**The work function and density of states near the Fermi level of films that contain niobium**

The table below lists the calculated work function and density of states near the Fermi level of 18 films that contain niobium, obtained with LDA in SIESTA. We used crystal structures relaxed earlier with PBEsol.

```
crystal          crystal structure                     film  work function (eV)  DOS within 0.2 eV of the Fermi level (states/eV per atom)
Nb2AsP(010)                   Imm2                    6.8 Å                4.64                                                      0.595
TiNbSi4(100)                  Pmma                    5.4 Å                4.58                                                      0.436
TaNbRu2(110)                P4/mmm                    6.4 Å                4.56                                                      0.842
TaNbMoP3(10-10)                  –  10 Å, Mo at the surface                4.48                                                      0.588
NbWSi4(100)                   C2/m                   12.0 Å                4.33                                                      0.531
NbMnP(010)                    Pnma                    5.4 Å                4.23                                                      1.052
NbMn(010)                     Cmmm                    6.7 Å                4.22                                                      1.254
Ta2NbC3(001)                  Immm                    4.7 Å                4.19                                                      0.682
Ta2NbP3(10-10)                   –  10 Å, Ta at the surface                4.13                                                      0.491
TaNbN2(11-20)                P-6m2                    8.9 Å                3.91                                                      0.389
NbWC(11-20)                   P3m1                    6.2 Å                3.74                                                      0.833
TaNbVC3(010)                  Imm2                    4.4 Å                3.71                                                      0.422
TaNbC2(110)                 P4/mmm                    8.9 Å                3.68                                                      0.417
NbH(001)                    I4/mmm                    5.9 Å                3.55                                                      0.988
Ti2NbN3(001)                I4/mmm                   12.8 Å                3.41                                                      0.489
TiNb(100)                     Cmmm                    4.8 Å                3.16                                                      1.476
Ti4NbN5(001)                  Immm                    7.5 Å                3.12                                                      0.570
ZrHfNbN3(010)                 Imm2                    4.5 Å                2.67                                                      0.458
```

No obvious connection between the work function and the density of states near the Fermi level emerges from these values. Of the crystals in the table, 4 contain nitrogen. Their mean work function is 3.28 eV, against 4.09 eV for the others.